### Density of states near the Fermi level, elastic constant C12 and elastic constant C11 for a set of crystals that contain tantalum

The table below lists the density of states near the Fermi level, elastic constant C12 and elastic constant C11 of 6 crystals that contain tantalum, all calculated with LDA in VASP.

| crystal | structure | DOS within 0.2 eV of the Fermi level (states/eV per atom) | C12 (GPa) | C11 (GPa) |
|---|---|---|---|---|
| TaN | P-62m | 0.1 | 239 | 578.06 |
| Ba2TaFeO6 | P4/mmm | 0.3 | 103 | 356.40 |
| TaP | P-62m | 0.4 | 155 | 220.20 |
| TaSi2C3 | I-4m2 | 0.4 | 78 | 406.85 |
| TaC | zinc blende | 0.4 | 196 | 349.47 |
| TaAl2Ni | I-4m2 | 0.8 | 182 | 212.73 |

The density of states near the Fermi level ranges from 0.1 states/eV per atom for TaN to 0.8 states/eV per atom for TaAl2Ni. If the crystals are compared in pairs, the one with the higher elastic constant C11 mostly has the lower density of states near the Fermi level. TaSi2C3 and Ba2TaFeO6 show that the rule can fail. The elastic constant C11 is higher for TaSi2C3 (406.85 GPa) than for Ba2TaFeO6 (356.40 GPa), whereas the density of states near the Fermi level is higher for TaSi2C3 (0.4 states/eV per atom) than for Ba2TaFeO6 (0.3 states/eV per atom).